Net spin moment per atom and density of states near the Fermi level calculated for crystals that contain gallium

This table reports the net spin moment per atom and density of states near the Fermi level of 7 crystals that contain gallium, calculated with PBE using ABINIT. As for the mean atomic mass, it is fixed by the formula and does not depend on the calculations.

```
crystal,net moment per atom (μB),DOS within 0.2 eV of the Fermi level (states/eV per atom),mean atomic mass (u)
GaCuO2 (P3m1),0.05,0.4,41.32
TiGaInAs3 (P3m1),0.16,0.5,76.20
TiGa2Ag (Heusler),0.23,0.8,73.80
Ce3GaBr3 (Pm-3m),0.48,3.7,104.26
GaFe2P (P2_1),0.51,0.8,53.10
Mn3GaC (Pm-3m),0.82,0.8,49.31
GaFe3 (Cu3Au type),1.77,0.4,59.31
```

At the upper end of the range of net spin moment per atom lies GaFe3 with 1.77 μB, and at the lower end GaCuO2 with 0.05 μB. No clear relation between the density of states near the Fermi level and the net spin moment per atom is apparent in this table.